**Longitudinal speed of sound, maximum zone-centre phonon frequency without LO shift and shear modulus in crystals of space group Cm**

Here are 11 crystals of space group Cm, each with its longitudinal speed of sound, maximum zone-centre phonon frequency without LO shift and shear modulus. None of these numbers is measured. They come from PET-MAD-S 1.6 calculations that I ran in UPET.

| crystal | longitudinal speed of sound (km/s) | max. phonon at Γ, no LO shift (cm⁻¹) | shear modulus (GPa) |
|---|---|---|---|
| B4SbAsP2 | 8.11 | 766 | 121 |
| Al3GaIn2N6 | 7.65 | 751 | 97 |
| Zr3Hf3CN5 | 6.64 | 667 | 162 |
| HfTa2NbC4 | 6.10 | 649 | 158 |
| BaMgBr2F2 | 3.75 | 474 | 16 |
| Al8GaInP10 | 7.02 | 463 | 45 |
| Ga3SbAsP | 4.73 | 345 | 39 |
| AlIn4Sb3As2 | 3.86 | 331 | 23 |
| AlCdAgTe3 | 3.43 | 323 | 15 |
| Cd7Te5SeS | 3.22 | 250 | 13 |
| Cu4I3Cl | 3.46 | 207 | 14 |

The maximum zone-centre phonon frequency without LO shift and the shear modulus largely move in step: the higher the one, the higher the other, as a rule. B4SbAsP2 and Zr3Hf3CN5 break the pattern. With 766 cm⁻¹, B4SbAsP2 has the higher maximum zone-centre phonon frequency without LO shift (against 667 cm⁻¹ for Zr3Hf3CN5), while its shear modulus of 121 GPa is lower than the 162 GPa of Zr3Hf3CN5. The highest shear modulus in the table belongs to Zr3Hf3CN5, at 162 GPa, and the lowest to Cd7Te5SeS, at 13 GPa.